Calculations with SevenNet-l3i5 in SevenNet gave the formation energy, bulk modulus and volume per atom of the 19 crystals of three elements shown below. Mean atomic masses are taken from the formulas, not from the calculations.

| crystal | structure | formation energy (eV/atom) | bulk modulus (GPa) | volume per atom (Å³) | mean atomic mass (u) |
|---|---|---|---|---|---|
| CrMo3N4 | P-3m1 | -0.46 | 347 | 9.9 | 49.48 |
| CrFeNi2 | Pmmm | -0.08 | 221 | 11.1 | 56.31 |
| ZrGeO4 | Pmn2_1 | -2.39 | 199 | 11.5 | 37.98 |
| Hf7NbN8 | C2/m | -1.70 | 272 | 11.6 | 90.90 |
| ZrHfN2 | P4/nmm | -1.76 | 252 | 12.0 | 74.43 |
| TiCd2O4 | Pbam | -1.86 | 146 | 12.4 | 48.10 |
| ZrCo6Mo | Pmm2 | -0.12 | 175 | 12.5 | 67.60 |
| YSc2N3 | P2/m | -1.82 | 181 | 12.7 | 36.81 |
| Al4Ni3Pt | Pm | -0.72 | 164 | 12.9 | 59.89 |
| LuTaO4 | Cmmm | -3.21 | 185 | 13.0 | 69.99 |
| YAsO4 | I4_1/amd | -2.36 | 124 | 13.6 | 37.97 |
| TiTaFe2 | Heusler | -0.34 | 204 | 13.7 | 85.13 |
| Ni4Si3Ge3 | P-6m2 | -0.30 | 148 | 13.9 | 53.69 |
| Ca2In2O5 | C2/c | -2.04 | 101 | 14.2 | 43.31 |
| YAl3F12 | Im-3m | -3.67 | 104 | 14.3 | 24.86 |
| Ti7NiSi8 | Cm | -0.68 | 145 | 14.7 | 38.65 |
| Rb2Hf2O5 | P4/mmm | -2.76 | 90 | 16.8 | 67.55 |
| HfTiGe2 | P2_1/m | -0.63 | 129 | 17.4 | 92.90 |
| Rb2Pb3Bi | R-3m | -0.23 | 25 | 38.2 | 166.92 |

The bulk modulus ranges from 25 GPa for Rb2Pb3Bi to 347 GPa for CrMo3N4. Where the bulk modulus is higher, the volume per atom is mostly smaller. The trend does not hold for TiTaFe2 against TiCd2O4. Although TiTaFe2 has a higher bulk modulus, 204 GPa compared with 146 GPa, its volume per atom of 13.7 Å³ is larger than the 12.4 Å³ of TiCd2O4. Averaged over the 4 crystals that contain nitrogen, the bulk modulus is 263 GPa. The remaining crystals average 144 GPa.